Mean nearest-neighbour distance and energy above the bulk of sheets that contain indium

Below are calculated values of mean nearest-neighbour distance and energy above the bulk for 17 sheets that contain indium. The calculations used PBE+D3(BJ) in VASP 6.6.1.

```
crystal              form  mean nearest-neighbour distance (Å)  energy above the bulk (J/m²)
InBiTe3      single layer                               3.0037                          0.47
InSb         single layer                               2.9686                          0.84
InAgI4           3 layers                               2.9404                          0.25
In2SbI       single layer                               2.9396                          0.24
In2Te3       single layer                               2.9332                          0.54
AlIn3Bi2Sb2  single layer                               2.8870                          0.78
InBiTeSe2        3 layers                               2.8506                          0.41
GaIn2Te4     single layer                               2.7776                          0.36
InBiSe3      single layer                               2.7720                          0.38
In2Sb2Te3S3      2 layers                               2.7196                          0.37
GaIn3TeSe3   single layer                               2.6143                          0.30
In2SeS           2 layers                               2.5986                          0.30
TaInSe2S2        3 layers                               2.5232                          0.40
Ga3In3Se4S2  single layer                               2.5092                          0.30
GaIn2S4      single layer                               2.4542                          0.30
ZnIn2S4          2 layers                               2.4374                          0.67
In2Cd2O5         2 layers                               2.2493                          0.37
```

The largest mean nearest-neighbour distance here is 3.0037 Å, for InBiTe3. The smallest is 2.2493 Å, for In2Cd2O5. Knowing the energy above the bulk of a crystal in this table says little about its mean nearest-neighbour distance.